## Films with (010) faces: mean nearest-neighbour distance and minimum direct gap

For 18 films with (010) faces, the mean nearest-neighbour distance and minimum direct gap were calculated with PBEsol in GPAW and are given in the table.

```
crystal           crystal structure                               film  mean nearest-neighbour distance (Å)  minimum direct gap (eV)
CsI3(010)                      Pnma                             10.2 Å                               3.1291                      1.8
RbK2Cl3(010)                   Immm                              6.4 Å                               3.1145                      4.9
Hg6Te5Se(010)                    Cm                             13.7 Å                               2.7290                      0.3
Ge2SnSe3(010)                    Cm                              4.0 Å                               2.5927                      1.4
In6AsP5(010)                     Cm                             18.8 Å                               2.5372                      0.8
Ge3TeSeS(010)                    Cm                              9.9 Å                               2.5189                      0.7
BeCd4Te3Se2(010)                 Cm                              6.5 Å                               2.5131                      1.7
HfSnS3(010)                    Pnma                              5.5 Å                               2.4543                      1.6
Al2InP3(010)                   Imm2                              5.9 Å                               2.3794                      0.7
PdPtSe4(010)                 P2_1/c                              5.9 Å                               2.3770                      1.0
Al5As3P2(010)                    Cm                              7.9 Å                               2.3741                      1.4
SiGe3Cl(010)                      –  13 Å, H-capped, Cl at the surface                               2.3084                      0.2
Ba2LaNbO6(010)                 C2/m                              6.1 Å                               2.1257                      2.5
HfTiO4(010)                P2_12_12                             10.1 Å                               1.8961                      2.9
Al2O3(010)                     Pbcn                              7.2 Å                               1.8362                      2.4
TiSiO4(010)                    Cmmm                             15.7 Å                               1.8242                      0.9
NbVO5(010)                       Cm                              3.7 Å                               1.7336                      2.3
Pt2GeCO2(010)                    Pc                             10.8 Å                               1.6565                      0.7
```

Sorting by minimum direct gap gives no recognisable order in mean nearest-neighbour distance.